The table below lists the Debye temperature, Poisson's ratio and heat capacity at 300 K of 8 crystals that contain phosphorus. All values were calculated with PBEsol in VASP.

```
crystal,structure,elastic Debye temperature (K),Poisson's ratio,isobaric heat capacity at 300 K (J/(K·mol of atoms))
AlB3P4,P3m1,776,0.2150,17
Li3P,P6_3/mmc,660,0.1645,21
MoP,WC type,604,0.2457,21
In2PN,R3m,288,0.3389,22
SrLiP,P6_3/mmc,411,0.1781,23
ZrP,rock salt,476,0.2706,23
Sc4Sb3P,Pm-3m,334,0.2669,24
Ca6As2PI3,C2/m,257,0.2418,24
```

The table shows a tendency for the heat capacity at 300 K to decrease as the Debye temperature increases, such that crystals with a higher Debye temperature mostly have a lower heat capacity at 300 K. A counterexample is provided by SrLiP and In2PN. With a Debye temperature of 411 K, SrLiP exceeds the 288 K of In2PN in this respect, yet its heat capacity at 300 K is higher: 23 J/(K·mol of atoms), as opposed to 22 J/(K·mol of atoms) for In2PN.